I calculated the distance to the site's neighbours and change in volume per atom of 7 point defects in crystals that contain copper with r2SCAN+D3(BJ)-ATM, using the unnamed code, and put the results in the table below.

| crystal | crystal structure | defect | mean distance to neighbours (Å) | change in volume (%) |
|---|---|---|---|---|
| CdCu2SnSe4 | I-42m | Ge-doped, cell of 32 atoms | 2.416 | -1.5 |
| CuGe2As3 | Cc | Si-doped, cell of 36 atoms | 2.389 | -0.5 |
| CuSbS2 | Pnma | 12.5% Ti | 2.415 | 0.4 |
| ZnCu2SiS4 | Pmn2_1 | Se-doped, cell of 32 atoms | 2.373 | 1.0 |
| Cu2O | Pn-3m | As-doped, cell of 24 atoms | 2.112 | 1.8 |
| La2CuO4 | I4/mmm | Sb-doped, cell of 35 atoms | 2.103 | 2.3 |
| CuBC4N4 | P-43m | Cd-doped, cell of 40 atoms | 2.157 | 4.1 |

As a rough trend, the entries with a larger distance to the site's neighbours have a smaller change in volume per atom. It doesn't hold for every pair. For CuSbS2 with 12.5% Ti I get a distance to the site's neighbours of 2.415 Å and a change in volume per atom of 0.4 %, for Si-doped CuGe2As3 a distance to the site's neighbours of 2.389 Å and a change in volume per atom of -0.5 %, so CuSbS2 with 12.5% Ti has the larger distance to the site's neighbours but its change in volume per atom is larger. The distance to the site's neighbours ranges from 2.103 Å for Sb-doped La2CuO4 up to 2.416 Å for Ge-doped CdCu2SnSe4.